Table: surface energy, mean nearest-neighbour distance and work function of films that contain scandium

Below are the surface energy, mean nearest-neighbour distance and work function of 16 films that contain scandium. All values come from r2SCAN calculations run in VASP.

```
crystal          crystal structure    film  surface energy (J/m²)  mean nearest-neighbour distance (Å)  work function (eV)
ScS(110)                 rock salt   9.1 Å                  1.137                               2.5318                2.93
YScN2(100)                  P4/nmm   5.0 Å                  2.826                               2.1845                2.97
Sc2InNi2(100)               P4/mbm   3.5 Å                  1.527                               2.4821                3.15
Sc3Al2N5(100)                 C2/m   4.4 Å                  3.539                               1.9494                3.28
Sc5InN6(100)                  C2/m   4.8 Å                  3.297                               2.2077                3.41
ScTaN2(11-20)             P6_3/mmc   4.6 Å                  2.952                               2.0211                3.51
SrScSi4(100)                 I-4m2   4.2 Å                  0.781                               2.5316                3.55
Sc3CoC4(100)                  Immm   6.8 Å                  2.338                               1.8213                3.67
YSc4N5(100)                   C2/m   4.6 Å                  3.419                               2.0299                3.70
ScAgGe(10-10)                P-62m  13.8 Å                  1.428                               2.6888                3.79
ScSn3(0001)               P6_3/mmc   8.4 Å                  0.370                               3.0575                3.86
MgScGa(110)           half-Heusler   6.8 Å                  1.181                               2.7448                3.91
ScInAu2(110)               Heusler   9.5 Å                  1.043                               2.8861                4.23
ScAl5N6(010)                  C2/m   4.4 Å                  4.044                               2.0179                4.28
ScAuSi(11-20)                P-6m2   8.4 Å                  1.622                               2.5886                4.29
Sc2AlIn2N5(100)               C2/m  18.3 Å                  2.778                               2.1491                5.21
```

The largest and smallest values of work function are found for Sc2AlIn2N5(100) (5.21 eV) and ScS(110) (2.93 eV) respectively. The data give no clear connection between mean nearest-neighbour distance and work function. For YScN2(100) and Sc2AlIn2N5(100), the mean nearest-neighbour distance hardly differs (2.1845 Å against 2.1491 Å), whereas the work function differs markedly (2.97 eV against 5.21 eV).